**Crystals of the NiAs type: lattice parameter c, density and mean nearest-neighbour distance**

This table gives the lattice parameter c, density and mean nearest-neighbour distance of 11 crystals of the NiAs type. The figures were calculated, using LDA within Quantum ESPRESSO. Bear in mind that the mean atomic mass is a property of the formula alone and not an output of the calculations.

```
crystal  c (Å)  mean atomic mass (u)  density (g/cm³)  mean nearest-neighbour distance (Å)
ZrS       6.96                 61.64              6.1                                 2.60
MnBi      5.54                131.96             10.6                                 2.77
SiC       4.70                 20.05              4.1                                 2.01
TiSi      6.49                 37.98              3.9                                 2.54
AlRh      7.78                 64.95              8.0                                 2.54
IrPb      5.58                199.71             16.4                                 2.74
PdS       5.59                 69.24              7.5                                 2.49
NiAs      4.90                 66.81              8.2                                 2.40
MgAu      5.34                110.64              9.3                                 2.70
AlSb      6.45                 74.37              5.5                                 2.83
ZrN       5.41                 52.62              7.6                                 2.26
```

The largest mean nearest-neighbour distance in the table belongs to AlSb, at 2.83 Å, and the smallest to SiC, at 2.01 Å. The mean nearest-neighbour distance and the mean atomic mass tend to rise together: a larger mean nearest-neighbour distance mostly goes with a higher mean atomic mass. The trend does not hold for ZrS and PdS. Although the mean nearest-neighbour distance of ZrS is larger (2.60 Å against 2.49 Å), its mean atomic mass of 61.64 u is lower than the 69.24 u of PdS.